**Calculated maximum gap near the Fermi level, distance to the site's neighbours and change in volume per atom for point defects in crystals that contain gallium**

The table below lists the maximum gap near the Fermi level, distance to the site's neighbours and change in volume per atom of 8 point defects in crystals that contain gallium, all calculated with PBEsol in VASP 6.6.1.

| crystal | crystal structure | defect | max. gap near the Fermi level (eV) | mean distance to neighbours (Å) | change in volume (%) |
|---|---|---|---|---|---|
| AlGa5As6 | R3 | C-doped, cell of 24 atoms | 0.5 | 2.0116 | -5.24 |
| Al3GaO6 | R3 | 16.7% Sn | 2.4 | 2.2094 | 6.28 |
| Ga3As2P | Cm | 16.7% Cd | 0.3 | 2.5544 | 3.08 |
| Ga2AsP | P3m1 | Se-doped, cell of 32 atoms | 0.4 | 2.5484 | 1.59 |
| Al2GaInSb4 | Cm | 12.5% Te | 0.3 | 2.8225 | 1.87 |
| Al2Ga3As4P | R3m | 6.25% S | 0.5 | 2.4607 | -0.27 |
| ScGaN2 | R-3m | 14.3% Ca | 1.5 | 2.3167 | 1.77 |
| Ga4InP5 | R3m | 8.33% Zn | 1.2 | 2.3530 | -0.47 |

Of the crystals in the table, Al2GaInSb4 with 12.5% Te has the largest distance to the site's neighbours (2.8225 Å) and C-doped AlGa5As6 the smallest distance to the site's neighbours (2.0116 Å). There is a tendency for a larger distance to the site's neighbours to go with a smaller maximum gap near the Fermi level. It is a tendency, not a strict rule. The tendency does not hold for ScGaN2 with 14.3% Ca and C-doped AlGa5As6. Although ScGaN2 with 14.3% Ca has a larger distance to the site's neighbours (2.3167 Å against 2.0116 Å), its maximum gap near the Fermi level (1.5 eV) is larger than that of C-doped AlGa5As6 (0.5 eV).